Calculated effective electron mass and band gap of crystals that contain gallium

We report calculated effective electron mass and band gap for 9 crystals that contain gallium. Calculations used r2SCAN+rVV10 in VASP 6.6.1. Structural relaxation was performed with PBE+D3(BJ) before the property calculations.

```
crystal,structure,electron mass (mₑ),band gap (eV)
Ga2TeSe,P-6m2,0.1,0.51
GaInSe2,P6_3mc,0.1,0.80
Ga6In2TeSe7,P3m1,0.1,0.77
GaTlS2,P-6m2,0.1,0.58
GaInS2,R3m,0.2,1.35
GaBPN,P-6m2,0.2,1.05
Al2GaBN4,Cm,0.4,3.42
GaS,P-6m2,0.5,1.80
GaS,P6_3/mmc,0.6,1.80
```

In most cases the effective electron mass is larger where the band gap is larger. Al2GaBN4 deviates from this trend: its band gap (3.42 eV) exceeds that of GaS (P6_3/mmc) (1.80 eV), yet its effective electron mass (0.4 mₑ) is smaller than that of GaS (P6_3/mmc) (0.6 mₑ). The band gap averages 0.69 eV over the 3 entries that contain selenium and 1.67 eV over all other entries. The band gap of Al2GaBN4, 3.42 eV, is the maximum of the set. The minimum, 0.51 eV, belongs to Ga2TeSe.

Whether each of these crystals can be made is not addressed by calculations of this kind, and some exist only in computation.